Crystals of space group Cc, formation energy and band gap

Calculated values, r2SCAN in GPAW 26.7.0: formation energy and band gap for 14 crystals of space group Cc, one row per crystal. The mean atomic mass is not a result of the calculations. It follows from the formula.

```
crystal      formation energy (eV/atom)  band gap (eV)  mean atomic mass (u)
SrCaInPd2                         -0.74           0.00                    91
In2CdSnAs3P                       -0.28           0.00                    90
AlGa2Sb3                          -0.25           0.95                    89
AgHgAsS3                          -0.22           1.51                    80
SiGeSnSe6                         -0.36           1.56                    77
WMoN2                             -0.41           0.00                    77
ZnSnAsP                           -0.28           0.76                    72
ZrHfSi3                           -0.57           0.00                    71
SnO2                              -1.42           2.92                    50
TiMoN2                            -1.11           0.00                    43
SnSiO4                            -2.17           3.73                    35
GeO2                              -1.70           4.15                    35
TiSiN2O                           -1.84           2.83                    24
SiO2                              -2.93           6.37                    20
```

I see a tendency for the band gap to be smaller where the mean atomic mass is higher. One exception is AgHgAsS3: its mean atomic mass is higher than that of TiMoN2 (80 u against 43 u), yet its band gap is larger (1.51 eV against 0.00 eV). AlGa2Sb3 and ZrHfSi3 likewise do not fit. I get a higher mean atomic mass for AlGa2Sb3 (89 u) than for ZrHfSi3 (71 u), and still the band gap of AlGa2Sb3 (0.95 eV) is larger than that of ZrHfSi3 (0.00 eV).